We calculated density of states near the Fermi level and Fermi velocity for 7 crystals of space group I4/mmm. The method was PBE+SOC, and the program was Elk 10.4.9. The crystal structures were relaxed beforehand with PBEsol. No calculation was needed for the mean atomic mass. The formula gives it.

| crystal | DOS within 0.2 eV of the Fermi level (states/eV per atom) | mean Fermi velocity (×10⁵ m/s) | mean atomic mass (u) |
|---|---|---|---|
| Al2Mo | 0.90 | 3.04 | 50.0 |
| NbGe2 | 0.31 | 6.89 | 79.4 |
| MoGe2 | 0.23 | 3.93 | 80.4 |
| TaGe2 | 0.27 | 7.80 | 108.7 |
| WGe2 | 0.28 | 4.49 | 109.7 |
| In | 0.44 | 15.06 | 114.8 |
| Sn | 0.52 | 15.05 | 118.7 |

As a tendency, a higher mean atomic mass goes with a higher Fermi velocity. The tendency does not hold for MoGe2 and NbGe2. MoGe2 has a higher mean atomic mass (80.4 u vs. 79.4 u). Its Fermi velocity is nonetheless lower (3.93 ×10⁵ m/s vs. 6.89 ×10⁵ m/s). The 4 crystals that contain germanium have a mean Fermi velocity of 5.78 ×10⁵ m/s. The others average 11.05 ×10⁵ m/s.